# A table of computed change in volume per atom and substitution energy for selenium-doped crystals

Computed values of the change in volume per atom and substitution energy are given for 13 selenium-doped crystals. We used PET-MAD-S 1.6 within UPET.

| crystal | crystal structure | defect | change in volume (%) | substitution energy (eV) |
|---|---|---|---|---|
| In2IBr | Amm2 | Se-doped, cell of 24 atoms | -2.446 | 0.89 |
| NbTe2 | C2/m | Se-doped, cell of 27 atoms | -1.154 | -0.67 |
| InBP2 | R3m | Se-doped, cell of 28 atoms | 0.808 | -0.07 |
| GaP | zinc blende | Se-doped, cell of 32 atoms | 0.995 | -0.04 |
| AlP | zinc blende | Se-doped, cell of 54 atoms | 0.393 | -0.38 |
| KTiPBr2 | P-6m2 | Se-doped, cell of 35 atoms | 0.774 | -1.36 |
| Ti2P | P-62m | Se-doped, cell of 27 atoms | 0.787 | 0.71 |
| InAlSb2 | P-4m2 | Se-doped, cell of 32 atoms | -0.902 | -0.57 |
| NiS | NiAs type | Se-doped, cell of 36 atoms | 0.864 | 0.32 |
| Sr3Ge2As4 | P2_1/c | Se-doped, cell of 36 atoms | 0.158 | -1.11 |
| PdTe | NiAs type | Se-doped, cell of 32 atoms | -0.837 | 0.24 |
| Al2GaSb3 | Imm2 | Se-doped, cell of 30 atoms | -1.029 | -0.50 |
| Mg3TeC | Pm-3m | Se-doped, cell of 40 atoms | -1.009 | -0.62 |

In this set, the substitution energy does not follow the change in volume per atom in any clear way. Among these crystals, the change in volume per atom is largest for Se-doped GaP (0.995 %). It is smallest for Se-doped In2IBr (-2.446 %). Se-doped KTiPBr2 and Se-doped Ti2P have nearly the same change in volume per atom, at 0.774 % and 0.787 %. Their substitution energies differ clearly, at -1.36 eV and 0.71 eV. Averaged over the 5 crystals that contain phosphorus, the change in volume per atom is 0.751 %. The other crystals give a mean of -0.794 %.